## Calculated mean nearest-neighbour distance and surface energy of films with (10-10) faces that contain sulfur

This table brings together the mean nearest-neighbour distance and surface energy of 16 films with (10-10) faces that contain sulfur. The numbers come from calculations with PET-OMAD-S in UPET.

```
crystal	crystal structure	film	mean nearest-neighbour distance (Å)	surface energy (J/m²)
CoS(10-10)	NiAs type	14.3 Å	2.2318	0.56
ZnS(10-10)	P6_3mc	13.3 Å	2.2650	0.61
Zn3Se2S(10-10)	P6_3mc	6.9 Å	2.3220	0.36
HgS(10-10)	P6_3mc	3.6 Å	2.3539	0.22
AlInS3(10-10)	P6_3/mmc	6.8 Å	2.3736	0.24
TiS(10-10)	NiAs type	8.3 Å	2.3755	1.08
Mg2Zn3SnSe3S3(10-10)	P31m	12.1 Å	2.4023	0.30
Zn3Cd3TeSe3S2(10-10)	P31m	18.9 Å	2.4242	0.31
In2S3(10-10)	R-3c	5.7 Å	2.4244	0.36
LiGaS2(10-10)	P-3m1	9.2 Å	2.4347	0.45
NaS(10-10)	P-62m	11.0 Å	2.4569	0.47
Cd2SeS(10-10)	P6_3mc	3.7 Å	2.4665	0.30
Hf2S(10-10)	P6_3/mmc	11.7 Å	2.5489	1.97
MgPb3S4(10-10)	R-3m	3.5 Å	2.5640	0.49
Pb2SeS(10-10)	R-3m	3.7 Å	2.6967	0.48
Pb6SeS5(10-10)	P-3m1	11.1 Å	2.7587	0.47
```

The highest surface energy belongs to Hf2S(10-10) and the lowest surface energy to HgS(10-10), with 1.97 J/m² and 0.22 J/m² respectively. Across this set, knowing the mean nearest-neighbour distance of a crystal says little about its surface energy. Hf2S(10-10) and MgPb3S4(10-10) have nearly the same mean nearest-neighbour distance (2.5489 Å and 2.5640 Å), but their values of surface energy differ clearly: 1.97 J/m² against 0.49 J/m².